Crystals of three elements: calculated volume per atom, formation energy and entropy at 298 K

The volume per atom, formation energy and entropy at 298 K shown below for 15 crystals of three elements were calculated with PET-OMAD-S, with every run done in UPET 0.3.1.

```
crystal	structure	volume per atom (Å³)	formation energy (eV/atom)	entropy at 298 K (J/(K·mol of atoms))
Zr2AlB6	R-3m	9.65	-0.698	12.95
MgHf2B6	R-3m	9.67	-0.728	13.75
ZrHf3N4	Pm-3m	11.47	-1.946	21.52
Si3SnC4	P-43m	11.57	0.079	11.46
Ti2PtW	P4/mmm	15.22	-0.513	33.12
CaRh2P2	I4/mmm	15.26	-1.045	27.18
InAuPd2	P-3m1	16.68	-0.221	41.35
Li9Bi2Sb	Immm	17.93	-0.598	29.89
Ga3InP4	P-4m2	21.36	-0.337	28.64
ZnGeAs2	I-42d	22.43	-0.128	33.97
In4AsP3	I-42m	26.08	-0.200	33.99
LiSbTe2	R-3m	27.31	-0.441	44.09
Mg4TeSe3	Cm	27.82	-1.107	35.59
K2PtCl4	P4/mmm	28.50	-1.374	39.77
K4ZnP2	R-3m	33.16	-0.384	41.61
```

Crystals with a larger volume per atom tend to have a higher entropy at 298 K as well, though not without exceptions. Compare ZnGeAs2 and InAuPd2. The volume per atom of ZnGeAs2 (22.43 Å³) is larger than that of InAuPd2 (16.68 Å³), but the entropy at 298 K of ZnGeAs2 (33.97 J/(K·mol of atoms)) is lower than that of InAuPd2 (41.35 J/(K·mol of atoms)). Likewise, Si3SnC4 has a larger volume per atom than MgHf2B6 (11.57 Å³ and 9.67 Å³), and yet the entropy at 298 K is lower for Si3SnC4, with 11.46 J/(K·mol of atoms) as opposed to 13.75 J/(K·mol of atoms) for MgHf2B6. At the two ends of the entropy at 298 K range stand LiSbTe2, at the top with 44.09 J/(K·mol of atoms), and Si3SnC4, at the bottom with 11.46 J/(K·mol of atoms).